Volume per atom and formation energy of crystals of two elements

The table lists the volume per atom and formation energy of 16 crystals of two elements, calculated with PBEsol in GPAW.

```
crystal,structure,volume per atom (Å³),formation energy (eV/atom)
Ag5Sn,R32,17.56,-0.037
WB4,Immm,8.46,-0.162
ZrSi,Cmcm,17.23,-1.031
TaN,wurtzite,12.80,-0.871
MnPd,R-3m,14.41,0.099
Al3Pt2,P-3m1,15.94,-0.971
Al3In,Cu3Au type,18.52,0.130
As2Se5,Fdd2,29.35,0.015
BiP6,C2/m,18.38,0.141
Ge2C,P3m1,14.88,0.452
Ge3Sn,Cm,25.65,0.044
SnF2,P2_12_12_1,17.52,-2.238
TaN,WC type,10.65,-1.331
Cr2Tl,I4/mmm,14.59,0.530
SiC2,P-3m1,9.10,0.389
InSi,I-4m2,20.50,0.350
```

Across these crystals, the volume per atom does not follow the formation energy in any clear way. As2Se5 has the largest volume per atom in the table, 29.35 Å³, and WB4 the smallest, 8.46 Å³.